A table of 15 crystals of space group Aem2 that contain selenium is given below, with the lattice parameter a, lattice parameter b and formation energy of each. These quantities were computed with r2SCAN, and VASP was used for the calculations.

| crystal | a (Å) | b (Å) | formation energy (eV/atom) |
|---|---|---|---|
| MgSnSeC | 7.635 | 7.569 | 0.03 |
| CuAgHgGeSe4 | 8.314 | 8.415 | -0.23 |
| CuAgHgSnSe4 | 8.318 | 8.322 | -0.25 |
| CdAg2SnTe2Se2 | 8.905 | 9.032 | -0.26 |
| CdAg2SnSe4 | 8.586 | 8.692 | -0.34 |
| CdAg2SnSe2S2 | 8.441 | 8.462 | -0.34 |
| CdCu2SnSe4 | 8.264 | 8.304 | -0.38 |
| BeCu2SnSe4 | 7.940 | 7.946 | -0.42 |
| ZnCu2GeSe4 | 7.922 | 7.929 | -0.44 |
| MgAg2GeSe4 | 8.361 | 8.429 | -0.46 |
| GaCuSiSe4 | 7.944 | 7.939 | -0.50 |
| Ga2CuAgSe4 | 8.124 | 8.038 | -0.51 |
| ZnCd2HgSe2S2 | 8.382 | 8.270 | -0.65 |
| ZrZnCu2Se4 | 7.950 | 8.156 | -0.70 |
| ZnIn2Se4 | 8.131 | 8.138 | -0.74 |

Of all crystals in the table, CdAg2SnTe2Se2 has the largest lattice parameter a, 8.905 Å, while MgSnSeC has the smallest lattice parameter a, 7.635 Å. As a rule, crystals with a larger lattice parameter a are seen to have a larger lattice parameter b as well, although there are exceptions. The trend does not hold everywhere. Compared with CuAgHgGeSe4, ZnCd2HgSe2S2 has a larger lattice parameter a (8.382 Å against 8.314 Å), but its lattice parameter b is smaller (8.270 Å against 8.415 Å). When the mean lattice parameter a is taken separately, 8.516 Å is obtained for the 5 crystals that contain cadmium and 8.064 Å for the others.